GPAW calculations with PBE0@PBE give the ionisation energy and minimum direct gap listed here for 11 films with (110) faces. Atomic positions and cells were first relaxed with PBEsol.

| crystal | crystal structure | film | ionisation energy (eV) | minimum direct gap (eV) |
|---|---|---|---|---|
| ZrHfO4(110) | I4_1/a | 5.4 Å | 6.82 | 5.49 |
| AlN(110) | rock salt | 22.9 Å | 5.88 | 3.20 |
| SiO2(110) | C222_1 | 4.4 Å | 10.12 | 8.13 |
| K2PtCl6(110) | Fm-3m | 10.3 Å | 8.44 | 3.98 |
| MgCdSe2(110) | I-42d | 6.4 Å | 6.86 | 3.65 |
| CdF2(110) | fluorite | 3.8 Å | 9.90 | 6.27 |
| RbBr(110) | CsCl type | 14.4 Å | 6.51 | 5.61 |
| CdSe(110) | zinc blende | 17.2 Å | 6.60 | 2.50 |
| GaP(110) | zinc blende | 5.8 Å | 6.16 | 2.22 |
| ZnTe(110) | zinc blende | 17.3 Å | 6.02 | 3.20 |
| Cs2PtBr6(110) | Fm-3m | 3.8 Å | 7.53 | 3.74 |

Crystals with a larger minimum direct gap mostly have a higher ionisation energy as well. An exception: RbBr(110) has a larger minimum direct gap than MgCdSe2(110) (5.61 eV against 3.65 eV), while its ionisation energy is lower (6.51 eV against 6.86 eV). Of all crystals here, SiO2(110) has the largest minimum direct gap and GaP(110) the smallest.